The volume per atom, Debye temperature and shear modulus of crystals that contain gold compared

For this exercise we take 9 crystals that contain gold and tabulate their volume per atom, Debye temperature and shear modulus, values that were calculated with PET-OMAD-S using UPET 0.3.1.

```
crystal             volume per atom (Å³)  elastic Debye temperature (K)  shear modulus (GPa)
CuAu3Sn2Sb2 (P2/m)                  21.8                         175.57                   23
Nb7Au (Im-3m)                       17.4                         290.37                   51
YInAu2 (Heusler)                    20.4                         178.28                   26
Ca2AuN (Cmcm)                       19.1                         290.75                   35
BaGa2Au3 (P-3m1)                    21.7                         165.53                   21
AuSbS2 (R-3m)                       19.8                         142.06                   10
V3Au (Pm-3n)                        13.9                         359.38                   70
Zn3Cu5Au4 (P321)                    14.0                         218.08                   31
AuRh3 (Cmmm)                        14.3                         381.35                  114
```

- Of all the crystals in the table, AuRh3 has the highest shear modulus, 114 GPa, and AuSbS2 the lowest, 10 GPa.
- Broadly speaking, the crystals with a higher Debye temperature are also those with a higher shear modulus, though the link is a tendency rather than a rule.
- A case that runs against it is Ca2AuN, whose Debye temperature of 290.75 K exceeds the 290.37 K of Nb7Au, while its shear modulus of 35 GPa is lower than the value for Nb7Au, 51 GPa.